### Band gap and volume per atom of crystals that contain lead

For 11 crystals that contain lead, the band gap and volume per atom were calculated at the SCAN level in VASP. The results are tabulated below. It was not determined here whether each crystal could actually be produced. Some existed only as calculated structures.

| crystal | structure | band gap (eV) | volume per atom (Å³) |
|---|---|---|---|
| BaGe2PbO6 | P4/mmm | 0.0 | 11.67 |
| Ta2PbBi2O9 | I4/mmm | 2.1 | 13.41 |
| Pb4Se3S | Pmmm | 0.5 | 28.37 |
| BaWMoPbO8 | I-4 | 3.8 | 15.62 |
| PbH2 | fluorite | 0.0 | 14.51 |
| Ge5PbC2 | P3m1 | 0.0 | 17.79 |
| YPb3 | Cu3Au type | 0.0 | 28.34 |
| Li2GaPb | P4/mmm | 0.0 | 18.50 |
| NbPbAsO6 | P312 | 1.5 | 13.64 |
| Pb5Se4S | R3m | 0.8 | 36.49 |
| Mg3PbSe4 | Pm-3m | 0.0 | 23.13 |

Of all entries, Pb5Se4S had the largest volume per atom (36.49 Å³) and BaGe2PbO6 the smallest (11.67 Å³). No clear relation between the volume per atom and the band gap was found in this table. Averaged over the 3 crystals that contain selenium, the volume per atom was 29.33 Å³. For the rest it was 16.68 Å³.